The table below lists the formation energy, density and lattice parameter a of 9 crystals of space group P3m1 that contain sulfur, calculated with rVV10 in Quantum ESPRESSO.

| crystal | formation energy (eV/atom) | density (g/cm³) | a (Å) |
|---|---|---|---|
| ScInGe2S5 | -0.8903 | 3.83 | 3.79 |
| InGe2SbS5 | -0.4495 | 4.35 | 3.89 |
| InGe2BiS5 | -0.4757 | 4.96 | 3.92 |
| Sn2TeSeS2 | -0.1600 | 5.24 | 3.87 |
| Hf2SeS3 | -1.6098 | 6.30 | 3.70 |
| TaWMoS6 | -1.0019 | 6.39 | 3.27 |
| Mo2Te3S | -0.3007 | 6.88 | 3.51 |
| Pt2TeSeS2 | 0.0308 | 8.41 | 3.65 |
| Re2Te3S | 0.1993 | 8.93 | 3.56 |

On the whole, the lattice parameter a runs against the density. Where the density is higher, the lattice parameter a is usually smaller. Among the crystals that break the pattern are InGe2BiS5 and ScInGe2S5, where a higher density for InGe2BiS5 (4.96 g/cm³ against 3.83 g/cm³) goes with a larger lattice parameter a (3.92 Å against 3.79 Å). Taking only the 3 crystals that contain indium, the lattice parameter a averages 3.87 Å, whereas the others average 3.59 Å.

Whether every one of these crystals can be synthesised is not something these calculations reveal, and some are known only as hypothetical structures.